**Results: band gap, electron affinity and ionisation energy of films that contain mercury**

Calculated values of band gap, electron affinity and ionisation energy are given for 11 films that contain mercury. All calculations were carried out in GPAW at the LDA level.

| crystal | crystal structure | film | band gap (eV) | electron affinity (eV) | ionisation energy (eV) |
|---|---|---|---|---|---|
| ZnHg2Te2S(010) | – | 13 Å, S at the surface | 0.2 | 5.01 | 5.24 |
| ZnHg2Te2Se(010) | – | 13 Å, Se at the surface | 0.4 | 4.79 | 5.20 |
| ZnHg2Te3(010) | – | 13 Å, Te at the surface | 0.6 | 4.44 | 5.06 |
| Ag2HgSiTe4(100) | I-42m | 12.4 Å | 0.9 | 4.70 | 5.56 |
| CdHgSeS(11-20) | R3m | 8.4 Å | 1.0 | 4.78 | 5.77 |
| CdHgTeSe(11-20) | P3m1 | 8.8 Å | 1.0 | 4.60 | 5.59 |
| Hg2TeSe(11-20) | P3m1 | 6.6 Å | 1.0 | 4.47 | 5.50 |
| ZnCdHgS3(010) | Imm2 | 5.9 Å | 1.3 | 4.50 | 5.81 |
| CdHgTeS(11-20) | P3m1 | 6.5 Å | 1.4 | 4.39 | 5.74 |
| ZnHg4Te5(100) | Imm2 | 4.5 Å | 1.4 | 3.75 | 5.19 |
| Hg2AsI(11-20) | R3m | 4.4 Å | 2.0 | 3.80 | 5.80 |

Of the crystals listed, Hg2AsI(11-20) has the largest band gap, 2.0 eV, and ZnHg2Te2S(010) has the smallest band gap, 0.2 eV. When the crystals are compared in pairs, the one with the larger band gap usually has the smaller electron affinity. Compare CdHgSeS(11-20) and ZnHg2Te3(010): the band gap is larger for CdHgSeS(11-20) (1.0 eV against 0.6 eV), whereas the electron affinity of CdHgSeS(11-20) is larger (4.78 eV against 4.44 eV). This does not follow the tendency. For the subset of 8 crystals that contain tellurium, the average band gap amounts to 0.9 eV, whereas the other crystals average 1.4 eV.